The Fermi velocities of 10 crystals of two elements have been calculated with LDA, using Quantum ESPRESSO. The results are collected in the following table. All calculations were performed on structures previously relaxed with r2SCAN. The values of mean atomic mass were obtained from the formula, not from the calculations.

| crystal | mean atomic mass (u) | mean Fermi velocity (×10⁵ m/s) |
|---|---|---|
| InAu3 (Pmm2) | 176 | 11.455 |
| Cr2In (I4/mmm) | 73 | 2.818 |
| PtIr (Cmmm) | 194 | 5.555 |
| PdTe (NiAs type) | 117 | 5.723 |
| CuAu3 (Pmm2) | 164 | 10.715 |
| PtRu (WC type) | 148 | 3.592 |
| Cr2Ga (I4/mmm) | 58 | 2.711 |
| PtIr (R-3m) | 194 | 4.817 |
| NbNi3 (I4/mmm) | 67 | 4.033 |
| Cr2Al (I4/mmm) | 44 | 2.747 |

Of all entries, InAu3 has the highest Fermi velocity, at 11.455 ×10⁵ m/s, while Cr2Ga has the lowest, at 2.711 ×10⁵ m/s. Where the Fermi velocity is higher, the mean atomic mass is mostly higher too. This tendency is not followed by CuAu3 and PtIr (R-3m). Although CuAu3 has the higher Fermi velocity (10.715 ×10⁵ m/s, compared with 4.817 ×10⁵ m/s for PtIr (R-3m)), its mean atomic mass of 164 u is lower than the 194 u of PtIr (R-3m). Averaged over the 3 crystals that contain chromium, the Fermi velocity is 2.759 ×10⁵ m/s, while the remaining crystals average 6.556 ×10⁵ m/s.